The table below lists the densities of 9 crystals of two elements, calculated with PBE in the unnamed plane-wave code. The mean atomic mass is derived from the formula alone and is included for reference.

```
crystal           mean atomic mass (u)  density (g/cm³)
ZnBr2 (fluorite)                  75.1              4.8
Al2Pt (P4mm)                      83.0              8.2
LaAs (rock salt)                 106.9              6.0
Ga3H (P6_3/mmc)                   52.5              5.5
Zr3S2 (I-4m2)                     67.6              5.2
Ga3S2 (Pm-3m)                     54.7              3.6
Ge2Sn (Fmmm)                      88.0              6.6
CrO2 (Pnma)                       28.0              4.4
ZrB2 (P4/mmm)                     37.6              5.1
```

In terms of density, the extremes are Al2Pt (8.2 g/cm³) and Ga3S2 (3.6 g/cm³). As a rule, though not in every case, the mean atomic mass is higher where the density is higher. For Ga3H and ZnBr2 the pattern is reversed: Ga3H has the higher density (5.5 g/cm³ vs 4.8 g/cm³) but the lower mean atomic mass (52.5 u vs 75.1 u). Density is the mean atomic mass divided by the volume per atom, so ZnBr2 can be less dense than Ga3H despite its heavier atoms. Each atom of ZnBr2 occupies 25.8 Å³, compared with 15.9 Å³ for Ga3H. The comparison of Al2Pt with LaAs also runs counter to the trend. With 8.2 g/cm³, Al2Pt has the higher density (the value for LaAs is 6.0 g/cm³), but its mean atomic mass of 83.0 u is lower than the 106.9 u obtained for LaAs. The heavier atoms of LaAs are outweighed by the space they occupy: the volume per atom is 29.7 Å³ for LaAs and 16.8 Å³ for Al2Pt. This is why LaAs is less dense than Al2Pt.

The densities here are likely to be slightly too low, since PBE usually gives volumes a little larger than measured.